Results for nitrogen-doped crystals: substitution energy and gap between filled and empty levels

The table below lists the substitution energy and gap between filled and empty levels of 13 nitrogen-doped crystals, all of which I calculated with PBE in VASP 6.6.1.

| crystal | crystal structure | defect | substitution energy (eV) | gap between filled and empty levels (eV) |
|---|---|---|---|---|
| Al2CS | R3m | N-doped, −2% biaxial strain in the (0001) plane, cell of 28 atoms | −1.7 | 0.0 |
| Si3GeC4 | P3m1 | N-doped, cell of 32 atoms | 0.2 | 0.0 |
| Zn2SeS | P6_3mc | N-doped, cell of 32 atoms | 3.2 | 0.0 |
| NiSbO3 | R3 | N-doped, cell of 40 atoms | 3.2 | 0.1 |
| Ag2S | Cmcm | N-doped, cell of 24 atoms | 3.2 | 0.0 |
| Cd4HgS5 | R3m | N-doped, cell of 30 atoms | 3.7 | 0.0 |
| SiSn3O8 | Cmmm | N-doped, cell of 24 atoms | 4.3 | 1.0 |
| LaYGeO5 | Pc | N-doped, cell of 32 atoms | 4.8 | 1.1 |
| Y2SiGeO7 | Cm | N-doped, cell of 33 atoms | 5.1 | 1.2 |
| Mg2TiGeO6 | R3 | N-doped, cell of 40 atoms | 5.2 | 1.1 |
| Al2O3 | R-3c | N-doped, cell of 40 atoms | 5.5 | 1.0 |
| ScAlO3 | R32 | N-doped, cell of 40 atoms | 5.6 | 0.8 |
| LaClO | P4/nmm | N-doped, cell of 24 atoms | 5.7 | 0.4 |

The substitution energy ranges from −1.7 eV for N-doped Al2CS to 5.7 eV for N-doped LaClO. In general I found that a higher substitution energy goes together with a larger gap between filled and empty levels, but not in every case. I noticed at least one case that does not fit. With 5.7 eV, the substitution energy of N-doped LaClO is higher than the 4.8 eV of N-doped LaYGeO5, but the gap between filled and empty levels of N-doped LaClO is smaller, at 0.4 eV against 1.1 eV. If I only take the 8 crystals that contain oxygen, the mean substitution energy is 4.9 eV. The other crystals give a mean of 1.7 eV.

For the defects, which are neutral, the energies are calculated with the pure elements as the source and sink of atoms.